The table below lists the band gap and volume per atom of 7 crystals of space group I-42m, all of which I calculated with PBE+D3(BJ) in SIESTA.

| crystal | band gap (eV) | volume per atom (Å³) |
|---|---|---|
| ZnIn2Te4 | 0.6 | 33.77 |
| Hg4Te3Se | 0.0 | 32.71 |
| Hg4Te3S | 0.0 | 31.60 |
| ZnIn2Se4 | 0.8 | 27.13 |
| ZnGa2Se4 | 1.1 | 24.10 |
| SrLi2SnS4 | 2.3 | 21.88 |
| AlGa2InP4 | 1.5 | 21.79 |

I found the largest volume per atom for ZnIn2Te4, at 33.77 Å³, while the smallest belongs to AlGa2InP4, at 21.79 Å³. In general I found that a larger band gap goes together with a smaller volume per atom, but not in every case.

I noticed at least one case that does not fit. With 0.6 eV, the band gap of ZnIn2Te4 is larger than the 0.0 eV of Hg4Te3S, but the volume per atom of ZnIn2Te4 is larger, at 33.77 Å³ against 31.60 Å³. Averaged over the 3 crystals that contain tellurium, the volume per atom is 32.69 Å³. For the remaining crystals the average is 23.73 Å³.